# Crystals of four elements: calculated formation energy and net spin moment per atom

For 9 crystals of four elements, the table reports formation energy and net spin moment per atom as obtained from calculations with PBEsol. These calculations were carried out in GPAW. The mean atomic mass is included for reference. It is obtained from the formula rather than computed.

```
crystal      structure  formation energy (eV/atom)  mean atomic mass (u)  net moment per atom (μB)
NaCeTi2O6        Fm-3m                     -2.9826                  35.5                     0.100
KHf2TiO6          Amm2                     -2.8742                  54.0                     0.100
Sr2NbRuO6       P4/mbm                     -2.4961                  46.5                     0.114
ZnCoSiO4          Imma                     -1.6770                  30.9                     0.000
MgCdCu2O4           Pm                     -1.0494                  41.0                     0.150
ZrCrAgS4          Imma                     -0.9675                  54.2                     0.429
TaCoNiIr          Pmmm                     -0.4364                 122.7                     0.154
Co2Ni2PdPt        P3m1                      0.0495                  89.5                     0.902
Co3Cu2AgSn2       Pmm2                      0.1012                  81.1                     0.385
```

The data show a tendency for the net spin moment per atom and the formation energy to move together. A crystal with a larger net spin moment per atom mostly has a higher formation energy. The trend does not hold for NaCeTi2O6 relative to ZnCoSiO4. The net spin moment per atom is larger for NaCeTi2O6 (0.100 μB) than for ZnCoSiO4 (0.000 μB). The formation energy of NaCeTi2O6 (-2.9826 eV/atom) is nonetheless lower than that of ZnCoSiO4 (-1.6770 eV/atom). The net spin moment per atom ranges from 0.000 μB for ZnCoSiO4 to 0.902 μB for Co2Ni2PdPt.